We begin with a table of 12 crystals that contain oxygen and their band gap, density and volume per atom. The values come from calculations with PBE, carried out in CP2K 2026.2.

\begin{tabular}{lrrr}
\hline
crystal & band gap (eV) & density (g/cm³) & volume per atom (Å³) \\
\hline
RhO2 (rutile) & 0.000 & 6.9 & 10.7 \\
K2NbBiO6 (Fm-3m) & 0.000 & 5.5 & 14.3 \\
Sr3HfMoO7 (I4mm) & 0.000 & 6.2 & 14.4 \\
CsGaRe2O6 (P4/mmm) & 0.000 & 8.1 & 13.7 \\
ReO3 (P6\_322) & 0.000 & 8.5 & 11.5 \\
Sc2ZnSnO6 (P-6m2) & 0.305 & 4.9 & 12.5 \\
ZrSeO (P4/nmm) & 0.601 & 6.7 & 15.3 \\
ZrTi2GeO8 (P-1) & 1.355 & 4.8 & 11.1 \\
CsAgO (I4/mmm) & 1.443 & 4.9 & 29.0 \\
K3AgSe2O8 (P-3m1) & 1.891 & 3.5 & 17.4 \\
K2SiO3 (C2/c) & 2.735 & 2.3 & 18.9 \\
Al3NO3 (R-3m) & 4.087 & 3.6 & 9.3 \\
\hline
\end{tabular}

If we compare the band gap with the density, we see a general tendency for a larger band gap to come with a lower density. ZrSeO and K2NbBiO6 are one example that goes against this tendency. ZrSeO has the larger band gap (0.601 eV against 0.000 eV), but its density is higher: 6.7 g/cm³ against 5.5 g/cm³.